Each of the 6 crystals with the half-Heusler structure in the table has been treated with revPBE in FLEUR, and the maximum atomic spin moment, degree of spin polarisation near the Fermi level and Fermi velocity given there are the results of these calculations. The crystal structures had been relaxed beforehand with PBEsol.

```
crystal  max. spin moment of an atom (μB)  degree of spin polarisation (%)  mean Fermi velocity (×10⁵ m/s)
NiMoSi                                0.9                            21.51                           2.086
CoMoSi                                0.3                            46.83                           1.912
VNiSi                                 0.7                            80.94                           1.427
MnCoSe                                3.3                            99.27                           2.915
MnCoS                                 3.2                            99.80                           2.413
MnCoTe                                3.3                           100.00                           4.765
```

Where the Fermi velocity is higher, the maximum atomic spin moment is usually larger too. A comparison of CoMoSi with VNiSi runs the other way. With 1.912 ×10⁵ m/s against 1.427 ×10⁵ m/s, the Fermi velocity of CoMoSi is higher, while its maximum atomic spin moment, 0.3 μB against 0.7 μB, is smaller. A mean maximum atomic spin moment of 0.6 μB holds for the 3 crystals that contain silicon, and one of 3.3 μB for all other entries.